# Table of minimum direct gaps for crystals that contain silicon

Using FLEUR, the minimum direct gaps of 13 crystals that contain silicon were calculated with PBEsol. The results are tabulated below. The geometries used here were obtained from an earlier relaxation with PBE. No calculation is involved in the mean atomic mass, which is fixed by the formula.

<table>
<tr><th>crystal</th><th>structure</th><th>mean atomic mass (u)</th><th>minimum direct gap (eV)</th></tr>
<tr><td>SiGe</td><td>Amm2</td><td>50</td><td>0.379</td></tr>
<tr><td>HfNiSi</td><td>half-Heusler</td><td>88</td><td>1.129</td></tr>
<tr><td>TiSiO4</td><td>F-43m</td><td>23</td><td>4.237</td></tr>
<tr><td>SiC3</td><td>P-4m2</td><td>16</td><td>1.672</td></tr>
<tr><td>Zr3Si5C8</td><td>P3m1</td><td>32</td><td>0.789</td></tr>
<tr><td>SiGe2</td><td>C2/m</td><td>58</td><td>0.652</td></tr>
<tr><td>Ru4Si3Ge</td><td>R3</td><td>70</td><td>0.293</td></tr>
<tr><td>Mg2SiSnN4</td><td>I-4</td><td>31</td><td>2.270</td></tr>
<tr><td>Si5GeN8</td><td>R-3m</td><td>23</td><td>2.275</td></tr>
<tr><td>BaSc2Si2</td><td>P4mm</td><td>57</td><td>0.686</td></tr>
<tr><td>Si5PbN8</td><td>R-3m</td><td>33</td><td>0.943</td></tr>
<tr><td>CdSiAs2</td><td>I-42d</td><td>73</td><td>0.313</td></tr>
<tr><td>Si4SnC5</td><td>R3m</td><td>29</td><td>2.587</td></tr>
</table>

The minimum direct gap ranges from 0.293 eV for Ru4Si3Ge to 4.237 eV for TiSiO4. Crystals with a higher mean atomic mass mostly have a smaller minimum direct gap. An exception is seen for HfNiSi and SiGe: HfNiSi has the higher mean atomic mass of the two (88 u against 50 u), yet its minimum direct gap is larger (1.129 eV against 0.379 eV).